The following data cover 12 elemental crystals. For each, the table gives the volume per atom and density, calculated with r2SCAN in the unnamed plane-wave code.

```
crystal	volume per atom (Å³)	density (g/cm³)
Rb (bcc)	95.0	1.5
K (P4/mmm)	80.1	0.8
K (C2/c)	78.1	0.8
Ca (hcp)	43.4	1.5
I (I4/mmm)	41.0	5.1
Yb (fcc)	35.2	8.2
Ag (diamond)	28.3	6.3
Rh (diamond)	20.3	8.4
Nb (Pm-3m)	19.9	7.7
Nb (I4_1/amd)	19.0	8.1
Os (hcp)	14.0	22.5
C (P1)	5.6	3.5
```

Broadly, the density moves against the volume per atom: a larger volume per atom mostly goes with a lower density. One exception is Yb. Its volume per atom is larger than that of C (35.2 Å³ against 5.6 Å³), yet its density is higher (8.2 g/cm³ against 3.5 g/cm³). Yb has more volume per atom than C and is still denser. The heavier atoms of Yb, with a mean mass of 173.1 u compared with 12.0 u, account for this, since density is mean atomic mass divided by volume per atom. Of the crystals listed, Rb has the largest volume per atom, at 95.0 Å³, and C has the smallest volume per atom, at 5.6 Å³.